This memo collects calculated maximum atomic spin moment and gap between filled and empty levels for 12 nitrogen-doped crystals. The calculations were run with r2SCAN in VASP.

| crystal | crystal structure | defect | max. spin moment of an atom (μB) | gap between filled and empty levels (eV) |
|---|---|---|---|---|
| MgGeSnO5 | Amm2 | N-doped, cell of 48 atoms | 0.613 | 2.0 |
| Al2Ga2GeO8 | C2/m | N-doped, cell of 26 atoms | 0.612 | 2.1 |
| CsIO3 | R3m | N-doped, cell of 45 atoms | 0.590 | 1.4 |
| Ba2SrSn3O9 | P-3m1 | N-doped, cell of 30 atoms | 0.582 | 0.7 |
| MgZnGe2O6 | R3 | N-doped, cell of 40 atoms | 0.571 | 1.9 |
| MoO3 | P2_1/c | N-doped, cell of 32 atoms | 0.560 | 0.8 |
| YScO3 | R32 | N-doped, cell of 30 atoms | 0.555 | 1.4 |
| K6Si2O7 | P2_1/c | N-doped, cell of 30 atoms | 0.547 | 1.4 |
| Sc2AlGaO6 | Cm | N-doped, cell of 40 atoms | 0.517 | 1.2 |
| KAuS | Cmcm | N-doped, cell of 24 atoms | 0.515 | 1.2 |
| Tl2O | – | N-doped, sheet, cell of 36 atoms | 0.489 | 0.7 |
| Zn3CdO4 | P3m1 | N-doped, cell of 48 atoms | 0.334 | 0.0 |

The maximum atomic spin moment ranges from 0.334 μB for N-doped Zn3CdO4 to 0.613 μB for N-doped MgGeSnO5. In most cases, a larger gap between filled and empty levels goes together with a larger maximum atomic spin moment. Compare N-doped K6Si2O7 and N-doped Ba2SrSn3O9: the gap between filled and empty levels is larger for N-doped K6Si2O7 (1.4 eV as opposed to 0.7 eV), yet the maximum atomic spin moment of N-doped K6Si2O7 is smaller, at 0.547 μB against 0.582 μB. Taking the 3 crystals that contain germanium as one group, their mean maximum atomic spin moment is 0.599 μB. The remaining crystals have a mean of 0.521 μB.